# Table of minimum direct gap, elastic constant C12 and Debye temperature for crystals of space group P-3m1 that contain sulfur

The table below gives the minimum direct gap, elastic constant C12 and Debye temperature of 11 crystals of space group P-3m1 that contain sulfur, calculated with PBEsol in VASP.

| crystal | minimum direct gap (eV) | C12 (GPa) | elastic Debye temperature (K) |
|---|---|---|---|
| Pb3Se2S | 0.176 | 28.8 | 214 |
| Pb3Te2S | 0.521 | 25.2 | 196 |
| SrAg2S2 | 0.723 | 47.6 | 259 |
| CaAg2S2 | 0.773 | 54.9 | 292 |
| MgZn2S3 | 1.099 | 59.2 | 454 |
| KIrS2 | 1.352 | 59.3 | 318 |
| LiGaS2 | 2.022 | 54.0 | 389 |
| La2S3 | 2.112 | 65.2 | 240 |
| Sr3SeS2 | 2.610 | 25.7 | 309 |
| BaNa2S2 | 2.954 | 22.5 | 290 |
| BaLi2S2 | 2.961 | 19.9 | 339 |

Of the crystals listed, La2S3 has the highest elastic constant C12 (65.2 GPa) and BaLi2S2 the lowest elastic constant C12 (19.9 GPa). There is no evident connection here between minimum direct gap and elastic constant C12.